Listed are 6 crystals of space group P-43m together with their lattice parameter a, minimum direct gap, minimum optical phonon frequency and density. The values were calculated in the unnamed plane-wave code with HSE06.

<table>
<tr><th>crystal</th><th>a (Å)</th><th>minimum direct gap (eV)</th><th>min. optical phonon at Γ (cm⁻¹)</th><th>density (g/cm³)</th></tr>
<tr><td>ScIn3N4</td><td>4.952</td><td>2.1</td><td>123.7</td><td>6.1</td></tr>
<tr><td>CuBC4N4</td><td>5.437</td><td>5.0</td><td>90.0</td><td>1.8</td></tr>
<tr><td>Mg3BeTe4</td><td>6.255</td><td>3.3</td><td>60.2</td><td>4.0</td></tr>
<tr><td>Mg3ZnTe4</td><td>6.386</td><td>2.8</td><td>57.6</td><td>4.1</td></tr>
<tr><td>Mg3HgTe4</td><td>6.488</td><td>2.0</td><td>35.6</td><td>4.8</td></tr>
<tr><td>Mg3CdTe4</td><td>6.488</td><td>2.7</td><td>47.1</td><td>4.2</td></tr>
</table>

Taken as a whole, the data suggest that a larger lattice parameter a is usually accompanied by a lower minimum optical phonon frequency. The minimum optical phonon frequency decreases monotonically through the series Mg3ZnTe4 57.6 cm⁻¹, Mg3CdTe4 47.1 cm⁻¹, Mg3HgTe4 35.6 cm⁻¹, in which one element descends its group.